## Bulk modulus, elastic constant C33 and elastic constant C44 of crystals of space group I4/mmm

Here are 12 crystals of space group I4/mmm with their bulk modulus, elastic constant C33 and elastic constant C44. Every value comes from an r2SCAN calculation in GPAW 26.7.0.

```
crystal   bulk modulus (GPa)  C33 (GPa)  C44 (GPa)
C                      420.5    1257.58     474.77
WSi2                   230.8     573.18     217.57
NbP2                   169.0     435.98      65.08
NbSi2                  179.1     413.45     188.86
Al2Ru                  183.2     298.53     180.23
NbAs2                  144.8     282.16      77.69
Si                      88.2     198.70      54.86
TiH2                   149.7     167.46      15.74
Ge                      68.5     145.90      40.99
Li2NiH4                 34.0      78.07       5.89
BaLi2Se2                39.7      71.68      19.30
Li2PdH4                 31.6      68.90       3.36
```

C has the highest bulk modulus in the table, 420.5 GPa, while Li2PdH4 has the lowest, 31.6 GPa. Sort by elastic constant C33 and the bulk modulus mostly climbs along, though a few crystals step out of line. Take NbP2 and Al2Ru: the elastic constant C33 is higher for NbP2 (435.98 GPa against 298.53 GPa), but the bulk modulus is lower (169.0 GPa against 183.2 GPa). The 3 crystals that contain lithium have a mean bulk modulus of 35.1 GPa. For the others it is 181.5 GPa.